Calculated substitution energy and maximum atomic spin moment of zirconium-doped crystals that contain oxygen

Using PBEsol in the unnamed code, we obtained the substitution energy and maximum atomic spin moment of 7 zirconium-doped crystals that contain oxygen. The table shows them.

| crystal | crystal structure | defect | substitution energy (eV) | max. spin moment of an atom (μB) |
|---|---|---|---|---|
| La2TiBiO6 | R3 | Zr-doped, cell of 40 atoms | -0.8 | 0.107 |
| Ba2TiRuO6 | Fm-3m | Zr-doped, cell of 40 atoms | -0.6 | 1.029 |
| BiVO4 | I4_1/a | Zr-doped, cell of 24 atoms | -0.5 | 0.300 |
| GdO | zinc blende | Zr-doped, cell of 32 atoms | 0.7 | 6.821 |
| Ba2LaTaO6 | R-3 | Zr-doped, cell of 40 atoms | 1.6 | 0.130 |
| Ba3V2O8 | R-3m | Zr-doped, cell of 26 atoms | 2.1 | 0.362 |
| LaAlO3 | R-3c | Zr-doped, cell of 40 atoms | 3.3 | 0.329 |

The substitution energy does not follow the maximum atomic spin moment in any clear way here. The maximum atomic spin moment is largest for Zr-doped GdO, at 6.821 μB, and smallest for Zr-doped La2TiBiO6, at 0.107 μB. Only neutral defects are considered. The pure elements serve as the reservoirs for exchanged atoms.